Crystals of four elements: mean nearest-neighbour distance and effective electron mass

The table lists mean nearest-neighbour distance and effective electron mass for 16 crystals of four elements, calculated with BLYP+D3 in SIESTA.

| crystal | structure | mean nearest-neighbour distance (Å) | electron mass (mₑ) |
|---|---|---|---|
| K2Au2I3Cl3 | Fmm2 | 2.80 | 0.15 |
| NaLaMg4As4 | P2/m | 2.72 | 0.41 |
| Al2GaSb2As | I-4m2 | 2.62 | 0.03 |
| Mg3ZnSO3 | Amm2 | 2.19 | 0.26 |
| Rb2Mg2I3Br3 | P-6m2 | 3.05 | 0.28 |
| AlInCu2Te4 | I-4 | 2.64 | 0.06 |
| Cs3Sn2PbI9 | P-3m1 | 3.39 | 0.13 |
| Cs3SnPb2I9 | P-3m1 | 3.41 | 0.15 |
| Rb2Au2I3Cl3 | Fmm2 | 2.83 | 0.15 |
| NaLaMg4P4 | P2/m | 2.65 | 0.45 |
| SiGeSnO6 | P1 | 1.74 | 0.46 |
| Mg2Zn2SeS3 | P3m1 | 2.41 | 0.20 |
| Cd12TeSeS10 | P1 | 2.57 | 0.11 |
| NaLaMg4Sb4 | P2/m | 2.91 | 0.34 |
| NaLaMg4Bi4 | P2/m | 2.98 | 0.23 |
| Al2GaAsP2 | I-4m2 | 2.42 | 0.19 |

The effective electron mass does not follow the mean nearest-neighbour distance in any clear way here. Down one group the mean nearest-neighbour distance rises steadily, as the series NaLaMg4P4 2.65 Å, NaLaMg4As4 2.72 Å, NaLaMg4Sb4 2.91 Å, NaLaMg4Bi4 2.98 Å shows. AlInCu2Te4 and NaLaMg4P4 have nearly the same mean nearest-neighbour distance, 2.64 Å and 2.65 Å, but their effective electron mass differs clearly: 0.06 mₑ against 0.45 mₑ.